## Crystals that contain phosphorus compared by mean nearest-neighbour distance, density of states near the Fermi level and density

The mean nearest-neighbour distance, density of states near the Fermi level and density of 10 crystals that contain phosphorus were calculated with vdW-DF-cx in VASP and are gathered in the table that follows. Mean atomic masses are listed for reference. They follow from the formulas rather than from the calculations.

\begin{tabular}{lrrrrr}
\hline
crystal & structure & mean nearest-neighbour distance (Å) & DOS within 0.2 eV of the Fermi level (states/eV per atom) & mean atomic mass (u) & density (g/cm³) \\
\hline
Al2PN & P-3m1 & 2.21 & 0.30 & 25 & 3.495 \\
Mg2PbP2 & P-4m2 & 2.71 & 0.43 & 64 & 4.848 \\
Ga2PN & P-3m1 & 2.29 & 0.32 & 46 & 5.878 \\
Li2PbBiP & P4mm & 2.69 & 0.41 & 92 & 6.287 \\
In2PN & P-3m1 & 2.49 & 0.39 & 69 & 6.838 \\
Zn2PbP2 & P-4m2 & 2.60 & 0.45 & 80 & 6.845 \\
MoP & rock salt & 2.46 & 1.23 & 63 & 7.092 \\
Cd2PbP2 & P-4m2 & 2.79 & 0.46 & 99 & 7.177 \\
MoP & WC type & 2.45 & 0.39 & 63 & 7.391 \\
Hg2PbP2 & P-4m2 & 2.80 & 0.47 & 134 & 9.641 \\
\hline
\end{tabular}

- No crystal here exceeds Hg2PbP2 in mean nearest-neighbour distance, and none falls below Al2PN, whose value of 2.21 Å compares with 2.80 Å for Hg2PbP2.
- Sorting the table by mean nearest-neighbour distance shows the mean atomic mass changing in the same direction in most cases, if not in all.
- Compare Mg2PbP2 with Zn2PbP2. The former has the larger mean nearest-neighbour distance, 2.71 Å against 2.60 Å, but its mean atomic mass is lower, 64 u against 80 u.
- Going down the group, the mean nearest-neighbour distance rises without interruption, as the series Zn2PbP2 2.60 Å, Cd2PbP2 2.79 Å, Hg2PbP2 2.80 Å shows.